Crystals that contain nitrogen: calculated volume per atom, density and elastic constant C11

Listed below are 6 crystals that contain nitrogen, each with its volume per atom, density and elastic constant C11 as calculated with PBE+D3 in SIESTA.

```
crystal,structure,volume per atom (Å³),density (g/cm³),C11 (GPa)
Al2PN,R3m,15.2,2.701,180.8
MgGeN2,R3m,12.4,4.189,215.8
MgSnN2,R3m,14.7,4.841,197.4
AlIn2N3,I-4m2,14.0,5.899,249.0
GaN,wurtzite,11.7,5.941,333.5
InN,wurtzite,16.2,6.605,183.1
```

The elastic constant C11 ranges from 180.8 GPa for Al2PN to 333.5 GPa for GaN. Broadly, the elastic constant C11 and the volume per atom move in opposite directions, with some exceptions. For AlIn2N3, the elastic constant C11 of 249.0 GPa exceeds the 215.8 GPa of MgGeN2, yet its volume per atom is larger, 14.0 Å³ against 12.4 Å³, contrary to the trend.